For 14 crystals that contain zinc, this entry gives volume per atom, formation energy, maximum zone-centre phonon frequency without LO shift and minimum optical phonon frequency as obtained from PBEsol calculations in VASP.

```
crystal       structure  volume per atom (Å³)  formation energy (eV/atom)  max. phonon at Γ, no LO shift (cm⁻¹)  min. optical phonon at Γ (cm⁻¹)
ZnAl3        Cu3Au type                  15.8                        0.02                                 304.4                           130.60
ZnCN2             I-42d                  13.0                       -0.12                                2116.1                            54.56
ZnSiCS             P3m1                  13.8                       -0.19                                 685.1                           119.42
Zn3BeTe4           P3m1                  26.5                       -0.36                                 461.6                            33.76
MgZn2Cd2Te5        Imm2                  31.4                       -0.46                                 282.8                            25.90
Zn5Te3Se2           R3m                  25.7                       -0.48                                 226.9                            28.83
Zn2HgS3           I-4m2                  21.1                       -0.58                                 310.4                            34.35
ZnGa2Se4            I-4                  23.5                       -0.62                                 253.8                            77.34
Mg2ZnHgSe4         P4mm                  21.4                       -0.72                                 228.9                           -40.49
Zn2AlPN4            I-4                  10.4                       -0.81                                 880.5                           175.27
Mg2ZnCdSe4         P4mm                  20.4                       -0.82                                 244.7                           -61.67
MgZnSe2          Pmn2_1                  24.3                       -0.93                                 295.7                            51.96
MgZn2CdO4          Amm2                  13.5                       -1.63                                 574.8                            40.98
MgZn5O6              C2                  11.8                       -1.69                                 549.7                           112.53
```

In this set the volume per atom is largest for MgZn2Cd2Te5 (31.4 Å³) and smallest for Zn2AlPN4 (10.4 Å³). Crystals with a larger volume per atom tend to have a lower maximum zone-centre phonon frequency without LO shift.

Compared with Mg2ZnCdSe4, Zn3BeTe4 has a larger volume per atom, 26.5 Å³ against 20.4 Å³. Even so, its maximum zone-centre phonon frequency without LO shift of 461.6 cm⁻¹ is higher than that of Mg2ZnCdSe4, 244.7 cm⁻¹. Also at odds with the tendency is MgZn2Cd2Te5 relative to Mg2ZnHgSe4. Its volume per atom (31.4 Å³) is larger than that of Mg2ZnHgSe4 (21.4 Å³), and still its maximum zone-centre phonon frequency without LO shift (282.8 cm⁻¹) is higher than the value for Mg2ZnHgSe4 (228.9 cm⁻¹). The 3 crystals that contain tellurium have a mean volume per atom of 27.9 Å³. The others average 17.2 Å³.

By convention, imaginary phonon frequencies are listed in the table as negative numbers. Any such value indicates that the structure is unstable in this form.